Crystals that contain zinc: mean nearest-neighbour distance, elastic constant C11 and minimum direct gap

Here are 14 crystals that contain zinc, with their mean nearest-neighbour distance, elastic constant C11 and minimum direct gap as calculated with PBE using VASP. The column for mean atomic mass is the exception here: it is read off the formula, not computed.

```json
[
  {"crystal": "ZnCdGe2O6", "structure": "R3", "mean nearest-neighbour distance (Å)": 1.951, "C11 (GPa)": 275, "minimum direct gap (eV)": 1.8, "mean atomic mass (u)": 42},
  {"crystal": "Zn3Ga2O6", "structure": "R3m", "mean nearest-neighbour distance (Å)": 1.981, "C11 (GPa)": 217, "minimum direct gap (eV)": 0.9, "mean atomic mass (u)": 39},
  {"crystal": "MgZnIn4O8", "structure": "F-43m", "mean nearest-neighbour distance (Å)": 2.097, "C11 (GPa)": 192, "minimum direct gap (eV)": 1.5, "mean atomic mass (u)": 48},
  {"crystal": "Mg5Zn2O7", "structure": "I4/mmm", "mean nearest-neighbour distance (Å)": 2.125, "C11 (GPa)": 304, "minimum direct gap (eV)": 3.2, "mean atomic mass (u)": 26},
  {"crystal": "ZnSiS3", "structure": "R3c", "mean nearest-neighbour distance (Å)": 2.289, "C11 (GPa)": 143, "minimum direct gap (eV)": 0.4, "mean atomic mass (u)": 38},
  {"crystal": "ZnCl2", "structure": "I-42d", "mean nearest-neighbour distance (Å)": 2.301, "C11 (GPa)": 12, "minimum direct gap (eV)": 4.1, "mean atomic mass (u)": 45},
  {"crystal": "CdZnS2", "structure": "I-42d", "mean nearest-neighbour distance (Å)": 2.415, "C11 (GPa)": 82, "minimum direct gap (eV)": 1.4, "mean atomic mass (u)": 60},
  {"crystal": "Zn3Se2S", "structure": "I-4m2", "mean nearest-neighbour distance (Å)": 2.428, "C11 (GPa)": 107, "minimum direct gap (eV)": 1.4, "mean atomic mass (u)": 64},
  {"crystal": "ZnCdSe2", "structure": "P-4m2", "mean nearest-neighbour distance (Å)": 2.546, "C11 (GPa)": 81, "minimum direct gap (eV)": 0.7, "mean atomic mass (u)": 84},
  {"crystal": "Mg3Zn2CdSe6", "structure": "P3m1", "mean nearest-neighbour distance (Å)": 2.547, "C11 (GPa)": 77, "minimum direct gap (eV)": 1.2, "mean atomic mass (u)": 66},
  {"crystal": "ZnCd2Se3", "structure": "P3m1", "mean nearest-neighbour distance (Å)": 2.582, "C11 (GPa)": 73, "minimum direct gap (eV)": 0.5, "mean atomic mass (u)": 88},
  {"crystal": "MgZnSe2", "structure": "R-3m", "mean nearest-neighbour distance (Å)": 2.707, "C11 (GPa)": 105, "minimum direct gap (eV)": 0.6, "mean atomic mass (u)": 62},
  {"crystal": "Mg2ZnHgTe4", "structure": "R3m", "mean nearest-neighbour distance (Å)": 2.777, "C11 (GPa)": 57, "minimum direct gap (eV)": 0.6, "mean atomic mass (u)": 103},
  {"crystal": "ZnCd2Te3", "structure": "I-4m2", "mean nearest-neighbour distance (Å)": 2.780, "C11 (GPa)": 62, "minimum direct gap (eV)": 0.7, "mean atomic mass (u)": 112}
]
```

By and large, the larger the mean nearest-neighbour distance, the lower the elastic constant C11. The tendency has exceptions, among them MgZnSe2 and ZnCl2. Although the mean nearest-neighbour distance of MgZnSe2 is larger, at 2.707 Å against 2.301 Å, its elastic constant C11 is higher: 105 GPa against 12 GPa. Take ZnSiS3 and ZnCl2. Their mean nearest-neighbour distances almost coincide at 2.289 Å and 2.301 Å, but their elastic constants C11, 143 GPa and 12 GPa, are clearly apart. Mg5Zn2O7 tops the list for elastic constant C11 with 304 GPa, while ZnCl2 comes last with 12 GPa.